## Density and formation energy for a set of crystals that contain silicon

Calculations with PBEsol in the unnamed code supply the density and formation energy of 10 crystals that contain silicon, and these values make up the table below. The column of mean atomic masses is derived from the formulas and not from the calculations.

```
crystal	density (g/cm³)	mean atomic mass (u)	formation energy (eV/atom)
Ir4SiGe3 (R3)	14.95	126.86	-0.2942
AgIrSi2 (Pmn2_1)	9.79	89.06	-0.1903
Si6GePb3 (R3m)	5.59	86.27	0.3510
Si2Ge3Sn3 (Fmm2)	4.99	78.77	0.0789
SiSn (Cm)	4.58	73.40	0.1217
NiPd2PtSi4 (Pm)	8.59	72.37	-0.6287
Co2Pd4Si3 (Amm2)	9.04	69.76	-0.6146
Si3Ge5Sn2 (I-4m2)	4.75	68.48	0.0631
Ti3WSi2Ge2 (Pm)	7.30	66.11	-0.4135
Si9GeC2 (Cm)	2.95	29.12	0.1869
```

In most cases, the crystals whose density is higher are those whose formation energy is lower. Consider, as a counterexample, Ir4SiGe3 and NiPd2PtSi4. The density is 14.95 g/cm³ for Ir4SiGe3 and 8.59 g/cm³ for NiPd2PtSi4, whereas the formation energy is -0.2942 eV/atom and -0.6287 eV/atom, so the formation energy of Ir4SiGe3 is higher despite its higher density. If we separate the 6 crystals that contain germanium from the rest, we find a mean formation energy of -0.0046 eV/atom for them and of -0.3280 eV/atom for the others. The highest formation energy in the table belongs to Si6GePb3 (0.3510 eV/atom), the lowest to NiPd2PtSi4 (-0.6287 eV/atom).